Crystals of space group Cmmm: calculated formation energy, mean nearest-neighbour distance and density

Calculations with PET-OMat-S in UPET 0.3.1 provided the formation energy, mean nearest-neighbour distance and density of the 12 crystals of space group Cmmm listed here. The mean atomic mass is derived from the composition and does not depend on the calculations.

| crystal | mean atomic mass (u) | formation energy (eV/atom) | mean nearest-neighbour distance (Å) | density (g/cm³) |
|---|---|---|---|---|
| LaPd2Pt3 | 156.16 | -0.69 | 2.7761 | 13.714 |
| CrPt5 | 171.23 | -0.19 | 2.7191 | 18.869 |
| HfSnSe4 | 102.18 | -0.66 | 2.6659 | 6.164 |
| Al3Pt | 69.01 | -0.48 | 2.6279 | 7.399 |
| MnW | 119.39 | 0.11 | 2.5836 | 14.240 |
| Ti3NiSi8 | 35.58 | -0.26 | 2.5124 | 3.758 |
| Fe7Co | 56.23 | 0.00 | 2.4526 | 8.169 |
| Zr3NbN4 | 52.83 | -1.60 | 2.2718 | 7.412 |
| ZrMo3N4 | 54.39 | -0.56 | 2.1666 | 8.554 |
| NbAl3C4 | 27.74 | 0.24 | 2.1448 | 4.498 |
| Ti8CN3 | 36.41 | -1.20 | 2.0841 | 4.795 |
| Mn2Fe2N | 47.11 | -0.10 | 1.8979 | 7.562 |

The highest density belongs to CrPt5 (18.869 g/cm³). The lowest belongs to Ti3NiSi8 (3.758 g/cm³). Crystals with a higher density mostly have a higher mean atomic mass as well. The tendency fails for ZrMo3N4 and HfSnSe4. Although ZrMo3N4 has the higher density, 8.554 g/cm³ against 6.164 g/cm³, its mean atomic mass of 54.39 u is lower than the 102.18 u of HfSnSe4. The lower density of HfSnSe4 comes from its volume per atom of 27.5 Å³, compared with 10.6 Å³ for ZrMo3N4. This outweighs its heavier atoms. Averaged over the 3 crystals that contain platinum, the density is 13.327 g/cm³, compared with 7.239 g/cm³ for the rest.